Computed maximum zone-centre phonon frequency without LO shift, volume per atom, longitudinal speed of sound and transverse speed of sound across crystals that contain oxygen

Table of maximum zone-centre phonon frequency without LO shift, volume per atom, longitudinal speed of sound and transverse speed of sound, calculated with SevenNet-l3i5 in SevenNet, covering 9 crystals that contain oxygen.

```
crystal      structure  max. phonon at Γ, no LO shift (cm⁻¹)  volume per atom (Å³)  longitudinal speed of sound (km/s)  transverse speed of sound (km/s)
ZnO        zinc blende                                370.54                  12.4                                5.87                              2.68
Na2AlGaO4         C2/m                                574.92                  10.2                                7.44                              4.28
MgAl4SnO8         C2/m                                650.39                  10.8                                7.88                              4.15
LiAu7O4           C2/m                                652.26                  16.7                                2.74                              0.74
TiAlBi2O6           R3                                661.11                  11.9                                4.38                              2.25
MgAlInO4           R3m                                670.48                  11.5                                7.02                              3.60
Hf2TiNbO8         P2/m                                737.73                  12.1                                6.71                              3.38
CaCdSi2O6         C2/c                               1014.92                  12.7                                5.42                              2.82
LuYSi2O7          C2/c                               1059.62                  13.1                                6.76                              3.52
```

MgAl4SnO8 has the highest longitudinal speed of sound, at 7.88 km/s. LiAu7O4 has the lowest, at 2.74 km/s. There is a general tendency here for a higher longitudinal speed of sound to go with a higher transverse speed of sound. The trend fails for ZnO and CaCdSi2O6. Although the longitudinal speed of sound of ZnO is higher (5.87 km/s, against 5.42 km/s), its transverse speed of sound is lower, at 2.68 km/s against 2.82 km/s.

Caution: some of these crystals exist only on paper, and the calculations cannot tell which of them can be made.